The Fermi velocity, density of states near the Fermi level, lattice parameter a and density given below were computed for 7 crystals with the hcp structure at the PBEsol+SOC level, with VASP used for all runs.

\begin{tabular}{lrrrr}
\hline
crystal & mean Fermi velocity (×10⁵ m/s) & DOS within 0.2 eV of the Fermi level (states/eV per atom) & a (Å) & density (g/cm³) \\
\hline
Zr & 3.31 & 1.020 & 3.183 & 6.74 \\
Ru & 6.52 & 0.796 & 2.693 & 12.60 \\
Ta & 4.67 & 1.290 & 2.871 & 16.60 \\
Ir & 4.94 & 1.156 & 2.723 & 22.50 \\
Ti & 2.73 & 1.071 & 2.899 & 4.76 \\
Pt & 3.33 & 1.587 & 2.735 & 21.38 \\
Sc & 2.45 & 1.913 & 3.277 & 3.16 \\
\hline
\end{tabular}

Fermi velocity and lattice parameter a run roughly against each other: the crystals with a higher Fermi velocity mostly have a smaller lattice parameter a. An exception is found for Zr and Ti: Zr has the higher Fermi velocity of the two (3.31 ×10⁵ m/s against 2.73 ×10⁵ m/s), yet its lattice parameter a is larger (3.183 Å against 2.899 Å).